Density of states near the Fermi level and maximum atomic spin moment across films that contain iron

Listed are 8 films that contain iron with their density of states near the Fermi level and maximum atomic spin moment, as calculated with PBEsol in FLEUR. The crystal structures were relaxed beforehand with PBE.

| crystal | crystal structure | film | DOS within 0.2 eV of the Fermi level (states/eV per atom) | max. spin moment of an atom (μB) |
|---|---|---|---|---|
| In2Fe3Rh5(110) | – | 11 Å, In at the surface | 0.689 | 3.23 |
| Fe3Co(010) | Cmmm | 6.0 Å | 0.937 | 2.74 |
| FeSi(10-10) | NiAs type | 7.2 Å | 0.970 | 0.00 |
| AlFe3(110) | – | 8 Å, Fe at the surface | 1.014 | 2.52 |
| Fe3Ni2(110) | I4/mmm | 7.1 Å | 1.062 | 2.97 |
| Fe2CoAg(110) | Pmmm | 8.6 Å | 1.062 | 2.79 |
| Al2Fe3Ru3(110) | – | 8 Å, Ru at the surface | 1.065 | 2.35 |
| Fe3Ni(111) | Cu3Au type | 4.1 Å | 1.182 | 2.76 |

Fe3Ni(111) has the highest density of states near the Fermi level in the table, 1.182 states/eV per atom. The lowest density of states near the Fermi level, 0.689 states/eV per atom, belongs to In2Fe3Rh5(110). The maximum atomic spin moment and the density of states near the Fermi level show no clear relation in this table.